The following data cover 10 crystals of space group C2/m. For each, the table gives the effective electron mass and transverse speed of sound, calculated with PBEsol in the unnamed code.

| crystal | electron mass (mₑ) | transverse speed of sound (km/s) |
|---|---|---|
| YAlN2 | 0.382 | 4.40 |
| Ga2HgSe2 | 0.115 | 1.32 |
| Na7Ag2P3 | 0.286 | 2.00 |
| Y2C3N6 | 0.782 | 3.55 |
| HfGeO4 | 0.483 | 2.21 |
| Ru3OsAs8 | 0.731 | 3.61 |
| Mg2ZnC3N6 | 0.957 | 3.02 |
| YS2 | 0.397 | 2.82 |
| YGa4N5 | 0.152 | 3.82 |
| Sc4AlGaN6 | 0.338 | 5.47 |

In this table the effective electron mass and the transverse speed of sound show no clear relation to each other. The transverse speed of sound ranges from 1.32 km/s for Ga2HgSe2 to 5.47 km/s for Sc4AlGaN6.